**Change in volume per atom and distance to the site's neighbours of phosphorus-doped crystals**

The change in volume per atom and distance to the site's neighbours in this table come from PBEsol calculations in Quantum ESPRESSO 7.5 and cover 17 phosphorus-doped crystals.

```
crystal,crystal structure,defect,change in volume (%),mean distance to neighbours (Å)
AlInO3,P6_3/mmc,"P-doped, cell of 30 atoms",5.098,2.25
InN,rock salt,"P-doped, cell of 32 atoms",3.889,2.50
Ga3InN4,P3m1,"P-doped, cell of 32 atoms",3.714,2.30
Cu2AuAsS4,P-42m,"P-doped, cell of 32 atoms",-1.272,2.11
Zn2CdO3,R3,"P-doped, cell of 24 atoms",4.658,2.32
Si,diamond,"P-doped, cell of 54 atoms",-0.490,2.35
Zr2CN,P-6m2,"P-doped, cell of 32 atoms",3.141,2.55
Ca3PbO,Pm-3m,"P-doped, cell of 35 atoms",4.987,2.61
ZrSiC2,R3m,"P-doped, cell of 28 atoms",3.522,2.33
Li3NbO4,I-43m,"P-doped, cell of 32 atoms",5.956,2.43
ZnS,P6_3mc,"P-doped, cell of 32 atoms",0.181,2.30
Cd3HgSe2S2,Pmm2,"P-doped, cell of 32 atoms",-0.208,2.47
ScBiSO2,P-6m2,"P-doped, cell of 30 atoms",0.521,2.95
Cd2SeS,P-4m2,"P-doped, +3% biaxial strain in the (001) plane, cell of 32 atoms",-0.166,2.50
Zr2CS,P6_3/mmc,"P-doped, cell of 32 atoms",0.240,2.64
In2CS,P3m1,"P-doped, cell of 36 atoms",2.797,2.53
Cd3Se2S,P-3m1,"P-doped, cell of 24 atoms",-0.104,2.69
```

Change in volume per atom ranges from -1.272 % for P-doped Cu2AuAsS4 up to 5.956 % for P-doped Li3NbO4. I looked for a link between change in volume per atom and distance to the site's neighbours here and did not find a clear one. Of the entries, 8 contain sulfur. Their mean change in volume per atom is 0.249 %, while the other crystals come to 3.831 %.